# Minimum direct gap and mean nearest-neighbour distance of crystals with the cubic perovskite structure

The numbers below are calculated, not measured. They give minimum direct gap and mean nearest-neighbour distance for 8 crystals with the cubic perovskite structure, from optB88-vdW runs in SIESTA.

```json
[
  {"crystal": "KCaCl3", "minimum direct gap (eV)": 5.091, "mean nearest-neighbour distance (Å)": 2.89},
  {"crystal": "SnPbO3", "minimum direct gap (eV)": 1.432, "mean nearest-neighbour distance (Å)": 2.24},
  {"crystal": "BaLiF3", "minimum direct gap (eV)": 6.772, "mean nearest-neighbour distance (Å)": 2.17},
  {"crystal": "KTaO3", "minimum direct gap (eV)": 2.724, "mean nearest-neighbour distance (Å)": 2.17},
  {"crystal": "PbTiO3", "minimum direct gap (eV)": 1.705, "mean nearest-neighbour distance (Å)": 2.14},
  {"crystal": "YAlO3", "minimum direct gap (eV)": 3.467, "mean nearest-neighbour distance (Å)": 2.01},
  {"crystal": "BaTiO3", "minimum direct gap (eV)": 1.903, "mean nearest-neighbour distance (Å)": 2.17},
  {"crystal": "CaTiO3", "minimum direct gap (eV)": 2.370, "mean nearest-neighbour distance (Å)": 2.10}
]
```

Minimum direct gap and mean nearest-neighbour distance don't seem related here. Neither one tells you much about the other. For mean nearest-neighbour distance, KCaCl3 is at the top with 2.89 Å. YAlO3 is at the bottom with 2.01 Å.